**Single layers: calculated effective electron mass and minimum direct gap**

For 9 single layers, the effective electron mass and minimum direct gap were calculated with LDA using FLEUR, and the results are collected in the table. The geometries came from an earlier relaxation with PBE.

| crystal | electron mass (mₑ) | minimum direct gap (eV) |
|---|---|---|
| AuCl | 2.75 | 2.158 |
| AuBr | 1.78 | 1.986 |
| SrSnO2 | 1.12 | 1.454 |
| BaSnO2 | 0.85 | 1.273 |
| GeSnO2 | 0.42 | 2.238 |
| HfSeS | 0.37 | 1.492 |
| WTeSe | 0.37 | 1.337 |
| SnSeS | 0.34 | 1.227 |
| SnBiSbTe4 | 0.10 | 0.807 |

The largest minimum direct gap in the table was found for GeSnO2 (2.238 eV), the smallest minimum direct gap for SnBiSbTe4 (0.807 eV). Crystals with a larger effective electron mass mostly had a larger minimum direct gap as well.

Against this tendency, BaSnO2 had a larger effective electron mass than HfSeS (0.85 mₑ against 0.37 mₑ) but a minimum direct gap that was smaller (1.273 eV against 1.492 eV). Likewise, GeSnO2 had a minimum direct gap of 2.238 eV while AuBr had one of 1.986 eV, which was smaller, even though AuBr had the larger effective electron mass (1.78 mₑ against 0.42 mₑ).